**Linear thermal expansion coefficient at 300 K and density of crystals that contain barium from calculation**

Listed below are 8 crystals that contain barium with their linear thermal expansion coefficient at 300 K and density, all calculated with PBEsol in VASP 6.6.1.

```
crystal     structure  linear thermal expansion at 300 K (×10⁻⁶/K)  density (g/cm³)
Ba2ZnWO6        Fm-3m                                         10.8              7.8
Ba2PI            R-3m                                         17.1              4.6
Ba3SrCl8        Pm-3m                                         22.4              3.6
BaLi        CsCl type                                         20.8              3.0
BaSrTe2        P4/mmm                                         15.2              5.1
Ba3SrBr2N2         Pm                                         16.4              5.3
BaGaSnH          P3m1                                         14.3              5.9
BaSi2          P4_332                                         11.1              4.3
```

Among all entries, Ba2ZnWO6 shows the highest density (7.8 g/cm³) and BaLi the lowest (3.0 g/cm³). Across the table, linear thermal expansion coefficient at 300 K mostly falls as density increases, so a higher density tends to mean a smaller linear thermal expansion coefficient at 300 K. Consider Ba3SrBr2N2 and BaSi2. Although the density of Ba3SrBr2N2 is higher (5.3 g/cm³ against 4.3 g/cm³), its linear thermal expansion coefficient at 300 K is larger: 16.4 ×10⁻⁶/K against 11.1 ×10⁻⁶/K.